**Comparing density, elastic constant C44 and elastic constant C33 across crystals of space group R3**

The table lists the density, elastic constant C44 and elastic constant C33 of 13 crystals of space group R3. All values were calculated with PET-OMat-S in UPET 0.3.1.

```
crystal     density (g/cm³)  C44 (GPa)  C33 (GPa)
VCd2BO6                 5.4          2        149
Ti2MnPbO6               6.2         29        161
Co3NiSn4                9.3         42        178
Ru4SiC3                 8.1         31        185
VMn2AlO6                4.6         67        208
MnRu3Ge4                9.3         54        247
Ti3FeSi4                4.6         34        251
Co3PdPt3               15.0         57        301
Ni3IrSi4                8.3         56        305
NiIr3Si4               11.8         42        308
FeCo3Si3Ge              7.2        105        335
Co3IrSi4                8.6         95        396
Fe6RuOsC8               8.4        100        477
```

In most cases, a higher elastic constant C33 goes with a higher elastic constant C44. There may be exceptions. An exception is NiIr3Si4. Its elastic constant C33 is higher than that of VMn2AlO6, at 308 GPa against 208 GPa. Its elastic constant C44 is lower, though, at 42 GPa against 67 GPa.